Listed here are 6 films with (110) faces together with their electron affinity, minimum direct gap and ionisation energy, each obtained from a PBE+D3(BJ) calculation in VASP. Structural relaxation was done separately, with r2SCAN, prior to the calculations reported here.

```
crystal,crystal structure,film,electron affinity (eV),minimum direct gap (eV),ionisation energy (eV)
AlP(110),zinc blende,17.4 Å,4.477,1.571,5.7
CuPN2(110),I-42d,6.2 Å,4.055,1.710,5.6
NaLiSiH6(110),F-43m,10.0 Å,2.911,1.871,4.8
Li2SiO3(110),Cmc2_1,13.7 Å,2.337,4.652,6.8
Sr2SeS(110),P4/mmm,9.3 Å,2.055,2.455,4.5
H4BrN(110),P-43m,14.0 Å,1.794,3.748,5.5
```

Of the crystals in the table, Li2SiO3(110) has the largest minimum direct gap, at 4.652 eV, and AlP(110) has the smallest, at 1.571 eV. Crystals with a larger minimum direct gap tend to have a smaller electron affinity, though the trend is not strict. Not every pair follows it, however. For Li2SiO3(110) the minimum direct gap is 4.652 eV and for Sr2SeS(110) it is 2.455 eV, so Li2SiO3(110) has the larger minimum direct gap, but its electron affinity of 2.337 eV is larger than the 2.055 eV found for Sr2SeS(110).